Comparing estimated Vickers hardness and elastic constant C11 across crystals that contain antimony

All of the numbers in the following table come from calculations with AM05, run in SIESTA. They give the estimated Vickers hardness and elastic constant C11 of 7 crystals that contain antimony.

```
crystal,structure,estimated Vickers hardness (GPa),C11 (GPa)
InSb,zinc blende,3.2,61.35
AlGaIn2Sb4,P-42m,3.6,63.86
GaSb,wurtzite,4.7,95.27
AlSb,wurtzite,4.4,96.28
GaAlSb2,R3m,4.7,98.82
Ga2SbP,P-4m2,5.9,121.14
Al2SbP,P-4m2,5.5,122.58
```

If we sort the table by estimated Vickers hardness, Ga2SbP comes out on top with 5.9 GPa, and InSb sits at the bottom with 3.2 GPa. There is a clear trend between the elastic constant C11 and the estimated Vickers hardness. On the whole, the crystals with a higher elastic constant C11 also show a higher estimated Vickers hardness. An exception can be found in AlSb and GaSb. With 96.28 GPa, AlSb has a higher elastic constant C11 than GaSb with 95.27 GPa, yet its estimated Vickers hardness (4.4 GPa) is lower than the estimated Vickers hardness of GaSb (4.7 GPa).